Results for crystals that contain silicon: Young's modulus and bulk modulus

Using PET-OMAD-S in UPET, we obtain the Young's modulus and bulk modulus of 18 crystals that contain silicon. The table below lists the results. The mean atomic mass in the table is not a result of the calculations but follows from the formula.

| crystal | structure | Young's modulus (GPa) | mean atomic mass (u) | bulk modulus (GPa) |
|---|---|---|---|---|
| Pt2SiSn | Pmn2_1 | 141 | 134 | 160.2 |
| PdPt3Si2Ge2 | Pm | 159 | 112 | 166.3 |
| TaPtSi2 | P4/mmm | 154 | 108 | 205.2 |
| HfAgSi2 | P4/nmm | 174 | 86 | 130.9 |
| Zr3WSi2 | Fmm2 | 216 | 86 | 145.4 |
| Pd6Si2Ge | P-6 | 154 | 85 | 180.8 |
| TaSi2 | P6/mmm | 125 | 79 | 171.2 |
| SiSn | Pmma | 66 | 73 | 58.3 |
| NbW2Si6 | C2/m | 355 | 70 | 195.5 |
| ZrTi2Ta2Si5 | R3m | 122 | 69 | 131.1 |
| BaSi2 | P6/mmm | 44 | 64 | 49.8 |
| HfMoSi4 | Cmme | 236 | 64 | 159.7 |
| ZrTaSi4 | F222 | 258 | 64 | 149.5 |
| SiGe2 | Imm2 | 108 | 58 | 70.9 |
| ZrSi2Ge2C | Cm | 72 | 51 | 100.1 |
| Si5Sn2C | Cmm2 | 113 | 49 | 87.3 |
| YSi2 | P6/mmm | 56 | 48 | 85.9 |
| ZrSi5N8 | F-43m | 338 | 25 | 281.9 |

On the whole, the Young's modulus rises with the bulk modulus, with some exceptions. Compared with ZrTaSi4, TaPtSi2 has a higher bulk modulus, 205.2 GPa against 149.5 GPa, but a Young's modulus that is lower, 154 GPa against 258 GPa. The Young's modulus is highest for NbW2Si6, at 355 GPa, and lowest for BaSi2, at 44 GPa.